## Calculated density of states near the Fermi level and work function for films with (100) faces

The table below contains 9 films with (100) faces. For each of them it gives the density of states near the Fermi level and work function, which were calculated with r2SCAN using GPAW. Before these calculations, all structures were relaxed with a different method, PBEsol.

| crystal | crystal structure | film | DOS within 0.2 eV of the Fermi level (states/eV per atom) | work function (eV) |
|---|---|---|---|---|
| Ba4Sr(100) | I4/m | 16.2 Å | 1.193 | 2.305 |
| TiCd(100) | P4/nmm | 8.6 Å | 0.933 | 3.871 |
| TiSiGe(100) | Fdd2 | 6.1 Å | 0.646 | 4.047 |
| AgIrGe2(100) | Pmn2_1 | 5.5 Å | 0.475 | 4.390 |
| TaWSi4(100) | C2/m | 4.0 Å | 0.693 | 4.416 |
| CoGe(100) | – | 11 Å, Co at the surface | 0.623 | 4.523 |
| ZrCuSiP(100) | P4/nmm | 5.3 Å | 0.674 | 4.671 |
| NbPd3(100) | I4/mmm | 3.9 Å | 1.118 | 4.849 |
| Cu3Se2(100) | P-42_1m | 12.5 Å | 0.681 | 5.628 |

The density of states near the Fermi level does not follow the work function in any clear way here. The highest density of states near the Fermi level in the table belongs to Ba4Sr(100), at 1.193 states/eV per atom. The lowest belongs to AgIrGe2(100), at 0.475 states/eV per atom.